**Calculated band gap, formation energy and volume per atom of crystals of space group R3 that contain oxygen**

This table gives the band gap, formation energy and volume per atom for 9 crystals of space group R3 that contain oxygen. The values come from calculations with PBE, done in VASP.

\begin{tabular}{lrrr}
\hline
crystal & band gap (eV) & formation energy (eV/atom) & volume per atom (Å³) \\
\hline
Mn2InBiO6 & 0.00 & -1.4927 & 12.1 \\
CoNi2TeO6 & 0.00 & -0.8258 & 10.8 \\
InCuGe2O6 & 0.00 & -1.3693 & 11.3 \\
MgSi2GeO6 & 3.57 & -2.2927 & 13.1 \\
VCuGe2O6 & 0.00 & -1.4889 & 10.3 \\
ScBi3O6 & 2.35 & -1.7443 & 15.7 \\
HfTiAlCuO6 & 1.07 & -2.6514 & 10.6 \\
Na2V3MnO8 & 0.26 & -2.0899 & 11.5 \\
LiGaSn2O6 & 1.86 & -1.7125 & 11.4 \\
\hline
\end{tabular}

As a tendency, the band gap is smaller in crystals whose formation energy is higher. This does not hold for every pair. ScBi3O6 and HfTiAlCuO6 go against this tendency. The formation energy of ScBi3O6 is higher, -1.7443 eV/atom against -2.6514 eV/atom. Yet its band gap is larger, 2.35 eV against 1.07 eV.